The table lists the Fermi velocity and density of states near the Fermi level of 6 crystals of space group P4mm, calculated with rev-vdW-DF2 in VASP 6.6.1. Before these calculations, the structures had been relaxed using PBEsol. No calculation is needed for the mean atomic mass, which is determined by the formula.

\begin{tabular}{lrrr}
\hline
crystal & mean atomic mass (u) & mean Fermi velocity (×10⁵ m/s) & DOS within 0.2 eV of the Fermi level (states/eV per atom) \\
\hline
AlNiCuMo & 61 & 4.64 & 0.5 \\
MnFeNiPt & 91 & 3.34 & 0.8 \\
AlNiCuIr & 85 & 3.17 & 0.7 \\
AlNiCuRu & 63 & 2.93 & 1.0 \\
AlCoCuRu & 63 & 2.56 & 1.2 \\
AlCoNiCu & 52 & 2.42 & 0.9 \\
\hline
\end{tabular}

The density of states near the Fermi level ranges from 0.5 states/eV per atom for AlNiCuMo to 1.2 states/eV per atom for AlCoCuRu. Where the density of states near the Fermi level is higher, the Fermi velocity is usually lower, although the relation is not strict. Compare MnFeNiPt and AlNiCuIr: the density of states near the Fermi level is higher for MnFeNiPt (0.8 states/eV per atom as opposed to 0.7 states/eV per atom), yet the Fermi velocity of MnFeNiPt is higher, at 3.34 ×10⁵ m/s against 3.17 ×10⁵ m/s.